## A comparison of elastic constant C13 and elastic constant C12 across crystals that contain manganese

The elastic constant C13 and elastic constant C12 of 6 crystals that contain manganese are given in the table below. None of these values is measured: each was calculated with r2SCAN+rVV10 in the unnamed code.

| crystal | structure | C13 (GPa) | C12 (GPa) |
|---|---|---|---|
| MnAl | P4/mmm | 88.09 | 18 |
| MnCl2 | R-3m | 10.31 | 22 |
| MnGa2S4 | P-3m1 | 15.98 | 38 |
| Li2MnCoP2 | P-4m2 | 45.02 | 52 |
| La2MnCdO6 | R-3 | 104.05 | 135 |
| MnNiO3 | R-3 | 146.00 | 151 |

- The elastic constant C13 ranges from 10.31 GPa for MnCl2 up to 146.00 GPa for MnNiO3.
- Broadly speaking, the elastic constant C12 and the elastic constant C13 rise together, though there are some exceptions.
- MnGa2S4 and MnAl are a case where the tendency fails, since MnGa2S4 has the higher elastic constant C12 (38 GPa compared with 18 GPa) but an elastic constant C13 that is lower (15.98 GPa compared with 88.09 GPa).